Crystals of space group P1: lattice parameter b, density and net spin moment per atom

The table lists the lattice parameter b, density and net spin moment per atom of 10 crystals of space group P1, calculated with PBEsol in the unnamed code.

| crystal | b (Å) | density (g/cm³) | net moment per atom (μB) |
|---|---|---|---|
| Co6PtRh4Ir | 5.2702 | 12.92 | 1.053 |
| CoCuAgRh | 5.2685 | 10.49 | 0.608 |
| Co3Cu2Ag2Rh | 5.2422 | 10.14 | 0.705 |
| HfMn3Fe3Si5Ge | 4.8723 | 7.50 | 0.650 |
| FeGe2Te2Se | 6.8954 | 6.61 | 0.562 |
| Al3Co8Si5 | 6.2685 | 6.54 | 0.171 |
| HfTiV2O8 | 5.4703 | 5.95 | 0.167 |
| ZrTiV2O8 | 4.9338 | 4.93 | 0.167 |
| Ti2NbVO8 | 5.4934 | 4.81 | 0.165 |
| TiV7O16 | 5.3252 | 4.55 | 0.291 |

Crystals with a larger net spin moment per atom mostly have a higher density as well. Compared with HfTiV2O8, TiV7O16 has a larger net spin moment per atom (0.291 μB against 0.167 μB) but a lower density (4.55 g/cm³ against 5.95 g/cm³), which runs against the trend.